# Crystals that contain oxygen: maximum atomic spin moment, mean nearest-neighbour distance and band gap

Listed: maximum atomic spin moment, mean nearest-neighbour distance and band gap of 8 crystals that contain oxygen, computed with PBEsol in Quantum ESPRESSO.

| crystal | structure | max. spin moment of an atom (μB) | mean nearest-neighbour distance (Å) | band gap (eV) |
|---|---|---|---|---|
| SrMn7O12 | Im-3 | 3.26 | 1.96 | 0.0 |
| Cr2NiO4 | spinel | 2.24 | 1.95 | 0.0 |
| YFeO3 | cubic perovskite | 2.06 | 2.01 | 0.0 |
| CrO2 | Pbcn | 1.72 | 1.88 | 0.0 |
| V3WO8 | C2/m | 1.08 | 1.94 | 0.0 |
| Ba2CuWO6 | Fm-3m | 0.63 | 2.13 | 0.0 |
| Ca2NiCuO6 | P4/mmm | 0.28 | 2.01 | 0.0 |
| Ti3WO8 | C222 | 0.24 | 1.94 | 0.0 |

No clear relation between the maximum atomic spin moment and the mean nearest-neighbour distance is seen in this table. Ba2CuWO6 has the largest mean nearest-neighbour distance in the table, at 2.13 Å. CrO2 has the smallest, at 1.88 Å.